## Net spin moment per atom and density of states near the Fermi level of films with (001) faces that contain boron

For 6 films with (001) faces that contain boron I have computed the net spin moment per atom and density of states near the Fermi level with r2SCAN, using VASP 6.6.1. The results are collected in the table below. I did not relax the structures with the method used for the properties but beforehand, with PBE.

| crystal | crystal structure | film | net moment per atom (μB) | DOS within 0.2 eV of the Fermi level (states/eV per atom) |
|---|---|---|---|---|
| FeB(001) | Cmcm | 10.3 Å | 0.953 | 0.546 |
| Mn3CrB4(001) | – | 8 Å, Cr at the surface | 1.099 | 0.486 |
| Mn3CoB4(001) | – | 8 Å, Co at the surface | 1.015 | 0.482 |
| MnB(001) | – | 8 Å, Mn at the surface | 1.223 | 0.473 |
| Fe4B3(001) | C2/c | 7.5 Å | 1.237 | 0.465 |
| Mn3FeB4(001) | – | 8 Å, Fe at the surface | 1.125 | 0.392 |

- The largest net spin moment per atom in the table belongs to Fe4B3(001) and the smallest to FeB(001).
- There is a tendency, though not a strict one, for the density of states near the Fermi level to decrease as the net spin moment per atom increases.
- A counterexample: Mn3CrB4(001) (net spin moment per atom 1.099 μB, density of states near the Fermi level 0.486 states/eV per atom) and Mn3CoB4(001) (net spin moment per atom 1.015 μB, density of states near the Fermi level 0.482 states/eV per atom). The net spin moment per atom of Mn3CrB4(001) is larger, yet its density of states near the Fermi level is higher.